**Calculated defect formation energy and maximum shift of a host atom for carbon interstitials**

For 14 carbon interstitials, defect formation energy and maximum shift of a host atom were calculated with PET-OMat-S in UPET. The table sums up what came out.

```
crystal,crystal structure,defect,defect formation energy (eV),max. shift of a host atom (Å)
Ti3TaSi8,Cm,"C interstitial, cell of 25 atoms",2.27,0.245
Zr3CN,R-3,"C interstitial, cell of 31 atoms",-1.33,0.141
IrO2,rutile,"C interstitial, cell of 25 atoms",3.83,0.896
Zr3NbC4,R-3m,"C interstitial, cell of 33 atoms",3.73,0.364
Ni4Si3Ge,Pm,"C interstitial, cell of 33 atoms",2.76,0.244
Al5Ni2,P6_3/mmc,"C interstitial, cell of 29 atoms",1.56,0.123
TiNb4CN4,C2/m,"C interstitial, cell of 31 atoms",3.92,1.258
HfTi2CN2,P3m1,"C interstitial, cell of 25 atoms",5.12,0.662
Lu2MnS4,spinel,"C interstitial, cell of 29 atoms",3.83,1.498
Pt,R-3m,"C interstitial, +2.4% biaxial strain in the (111) plane, cell of 28 atoms",1.44,0.074
C,P6_3/mmc,"C interstitial, cell of 49 atoms",9.76,0.658
TaN,WC type,"C interstitial, −1% biaxial strain in the (0001) plane, cell of 37 atoms",5.95,0.838
ZrN,rock salt,"C interstitial, cell of 33 atoms",4.15,1.371
Hf4CN3,I4/mmm,"C interstitial, cell of 33 atoms",4.45,1.403
```

In most cases a larger maximum shift of a host atom goes along with a higher defect formation energy. The trend breaks for the C interstitial in Lu2MnS4 and the C interstitial in C. With 1.498 Å against 0.658 Å, the maximum shift of a host atom of the C interstitial in Lu2MnS4 is larger, while its defect formation energy of 3.83 eV is lower than the 9.76 eV of the C interstitial in C. Although the C interstitial in HfTi2CN2 and the C interstitial in C nearly match in maximum shift of a host atom, at 0.662 Å and 0.658 Å, they are well apart in defect formation energy, at 5.12 eV and 9.76 eV. We treat the defects as neutral and take the pure elements as the source and sink for exchanged atoms.